The formation energy, volume per atom and maximum atomic spin moment of 13 crystals that contain oxygen were calculated with VASP 6.6.1 at the PBE+U level and are collected in the table. The mean atomic mass column is derived from the formula and is not a result of the runs.

```
crystal               formation energy (eV/atom)  mean atomic mass (u)  volume per atom (Å³)  max. spin moment of an atom (μB)
VInTlO4 (P-3m1)                           −1.698                    62                 17.10                               0.0
Li4NiSi2O7 (Cc)                           −2.644                    18                 10.33                               1.8
Zn2CrAs2O9 (P1)                           −1.719                    34                 14.73                               2.2
MnCuO2F2 (P2_1/c)                         −1.741                    31                 10.66                               3.4
VCr2P2O8 (P2_1/c)                         −2.496                    27                 12.53                               3.8
LiMnAg2O3 (P4_2/mnm)                      −1.190                    47                 13.81                               3.8
MgMnAlO4 (Imma)                           −2.840                    24                 10.45                               3.8
Li2ZrMn3O8 (Cc)                           −2.481                    28                 10.89                               3.9
MnReO5 (Pnma)                             −1.823                    46                 16.61                               4.0
Li5MnCr4O10 (R-3m)                        −2.336                    23                  9.31                               4.0
Sr2YFe4O8 (Cmmm)                          −2.324                    41                 13.88                               4.0
Rb5Fe3O6 (I-42d)                          −1.566                    49                 20.82                               4.1
SrFe2Ge2O8 (P-3)                          −2.179                    36                 16.14                               4.2
```

- On the whole, the mean atomic mass is higher where the volume per atom is larger.
- The tendency does not hold for SrFe2Ge2O8 against LiMnAg2O3: the volume per atom is larger for SrFe2Ge2O8 (16.14 Å³ against 13.81 Å³), whereas its mean atomic mass is lower (36 u against 47 u).
- A second case of this kind involves VCr2P2O8 and MnCuO2F2: with a volume per atom of 12.53 Å³ against 10.66 Å³, VCr2P2O8 has the larger volume per atom of the two, but a mean atomic mass of 27 u, which is lower than the 31 u found for MnCuO2F2.